Below are 19 films with (110) faces. For each, the electron affinity and surface energy are given. The values come from r2SCAN calculations in VASP 6.6.1.

| crystal | crystal structure | film | electron affinity (eV) | surface energy (J/m²) |
|---|---|---|---|---|
| ZnO(110) | rock salt | 9.0 Å | 4.83 | 1.7 |
| InN(110) | zinc blende | 10.6 Å | 4.77 | 1.5 |
| Zn2CdO3(110) | Cmc2_1 | 10.1 Å | 4.71 | 1.1 |
| ZnSnAs2(110) | I-42d | 10.3 Å | 4.53 | 0.7 |
| SiO2(110) | C222_1 | 13.0 Å | 4.21 | 2.0 |
| GaN(110) | zinc blende | 9.5 Å | 4.00 | 2.0 |
| BN(110) | zinc blende | 6.4 Å | 3.96 | 3.0 |
| MgTe(110) | rock salt | 12.5 Å | 3.93 | 0.5 |
| TaAlO4(110) | I4_1md | 4.6 Å | 3.89 | 1.2 |
| Mg2Sn(110) | antifluorite | 11.9 Å | 3.71 | 0.7 |
| YPtBi(110) | half-Heusler | 11.9 Å | 3.58 | 1.1 |
| Ga2InP3(110) | Cmc2_1 | 3.9 Å | 3.43 | 0.6 |
| PbSe(110) | rock salt | 8.8 Å | 3.39 | 0.3 |
| YScInN3(110) | I4mm | 9.4 Å | 2.57 | 1.0 |
| Na2Se(110) | antifluorite | 19.3 Å | 2.26 | 0.4 |
| RbBr(110) | rock salt | 12.4 Å | 1.26 | 0.2 |
| Cs2IBr(110) | P4/mmm | 9.3 Å | 1.02 | 0.1 |
| NaH(110) | rock salt | 6.8 Å | 0.96 | 0.5 |
| LiF(110) | rock salt | 7.2 Å | 0.58 | 1.0 |

Of all entries, ZnO(110) has the largest electron affinity: 4.83 eV. At the other end is LiF(110), with 0.58 eV. The surface energy and the electron affinity tend to rise together. A higher surface energy usually comes with a larger electron affinity. Not every pair fits. For LiF(110) the surface energy is 1.0 J/m² and the electron affinity is 0.58 eV. For PbSe(110) they are 0.3 J/m² and 3.39 eV. The electron affinity of LiF(110) is smaller, although its surface energy is higher. Likewise, the surface energy of TaAlO4(110), 1.2 J/m², is higher than that of ZnSnAs2(110), 0.7 J/m². The electron affinity of TaAlO4(110) is smaller, however: 3.89 eV compared with 4.53 eV.